The table below lists Fermi velocity, degree of spin polarisation near the Fermi level and net spin moment per atom for 16 crystals that contain vanadium, all calculated with r2SCAN in VASP 6.6.1. Structures came from an earlier relaxation with PBEsol. Some of the crystals listed exist only on paper, and calculations of this kind do not settle whether all of them can be made.

```
crystal           mean Fermi velocity (×10⁵ m/s)  degree of spin polarisation (%)  net moment per atom (μB)
VAuSeO (Pmm2)                              3.855                             26.8                      0.34
VFeC (P3m1)                                2.753                             26.3                      0.61
ZrVSiC (R3m)                               3.770                              1.6                      0.16
VCo2Si (Heusler)                           2.392                             99.6                      0.75
KVSeO (Pmm2)                               3.128                             99.8                      0.50
VCrN2 (P4/mmm)                             2.660                             56.3                      0.85
ScVHg (I4mm)                               3.616                             31.1                      0.33
LuVHg (I4mm)                               3.185                             41.3                      1.33
VAgSeO (Pmm2)                              2.941                             88.3                      0.49
VAlFeCo (F-43m)                            2.119                             93.5                      0.25
KVSO (Pmm2)                                3.048                            100.0                      0.50
VAlN2 (P-4m2)                              1.744                             98.9                      0.50
VCo2Ge (Heusler)                           2.185                            100.0                      0.75
VC (WC type)                               3.795                              5.3                      0.40
VGe2Pb (P4/mmm)                            5.044                             16.6                      0.42
VMnP2 (P-3m1)                              3.072                             17.9                      0.43
```

VGe2Pb has the highest Fermi velocity here (5.044 ×10⁵ m/s), and VAlN2 the lowest (1.744 ×10⁵ m/s). There is a tendency for Fermi velocity and degree of spin polarisation near the Fermi level to move in opposite directions: where the Fermi velocity is higher, the degree of spin polarisation near the Fermi level is usually lower.

KVSeO goes against this: its Fermi velocity is higher than that of VCrN2 (3.128 ×10⁵ m/s against 2.660 ×10⁵ m/s), yet its degree of spin polarisation near the Fermi level is higher, 99.8 % against 56.3 %. Similar Fermi velocity doesn't guarantee similar degree of spin polarisation near the Fermi level. For KVSO and VMnP2, the Fermi velocity is 3.048 ×10⁵ m/s and 3.072 ×10⁵ m/s, while the degree of spin polarisation near the Fermi level is 100.0 % and 17.9 %.